This table gives the minimum direct gap, density and volume per atom of 19 crystals that contain cadmium. The figures were calculated, using r2SCAN within VASP 6.6.1. The column of mean atomic masses needs no calculation, since it comes straight from the formula.

| crystal | structure | minimum direct gap (eV) | density (g/cm³) | mean atomic mass (u) | volume per atom (Å³) |
|---|---|---|---|---|---|
| CdFe2O4 | I4_1/amd | 1.05 | 5.78 | 41.2 | 11.83 |
| TiCd2SnO6 | R3 | 2.94 | 6.47 | 48.7 | 12.51 |
| ScInCdO4 | R3m | 1.71 | 5.76 | 48.0 | 13.85 |
| KCdF3 | cubic perovskite | 5.59 | 4.07 | 41.7 | 17.02 |
| Be3Cd3SeS5 | P3m1 | 2.13 | 4.15 | 50.3 | 20.13 |
| Zn3CdSeS3 | Amm2 | 1.60 | 4.62 | 60.5 | 21.73 |
| ZnCd5Se6 | C2/m | 0.53 | 6.70 | 91.8 | 22.76 |
| Ga4CdAs4S | R3m | 0.85 | 5.17 | 72.3 | 23.22 |
| Ba2CdN2 | I4/mmm | 0.66 | 5.72 | 83.0 | 24.11 |
| BeCd5Se3S3 | P3m1 | 1.23 | 4.95 | 75.3 | 25.30 |
| Cd5HgSe3S3 | P3m1 | 0.74 | 5.56 | 91.3 | 27.29 |
| MgCdTeS | P3m1 | 1.15 | 4.23 | 74.1 | 29.07 |
| ZnBeCd3Te4Se | C222 | 1.40 | 5.57 | 100.1 | 29.87 |
| CdCu2SnTe4 | I-42m | 0.16 | 5.96 | 108.6 | 30.26 |
| Cd6Te2Se3S | P3m1 | 0.51 | 5.47 | 99.9 | 30.34 |
| Cd4Te2SeS | Cm | 0.90 | 5.46 | 102.0 | 31.02 |
| ZnCdHg2Te4 | Pmm2 | 0.35 | 6.73 | 136.2 | 33.58 |
| Cd2AsI | R3m | 0.16 | 5.20 | 106.7 | 34.07 |
| Cd3PbTe4 | P-43m | 1.67 | 5.71 | 131.9 | 38.37 |

For the volume per atom, the extremes are Cd3PbTe4 (38.37 Å³) and CdFe2O4 (11.83 Å³), the former being the largest and the latter the smallest. There is a tendency, rather than a strict rule, for a higher mean atomic mass to accompany a larger volume per atom. Compare ZnCd5Se6 with MgCdTeS. The mean atomic mass is 91.8 u for ZnCd5Se6 and 74.1 u for MgCdTeS, so ZnCd5Se6 has the higher mean atomic mass, but its volume per atom is smaller: 22.76 Å³ against 29.07 Å³. The mean volume per atom is 12.73 Å³ among the 3 crystals that contain oxygen and 27.38 Å³ among those that do not.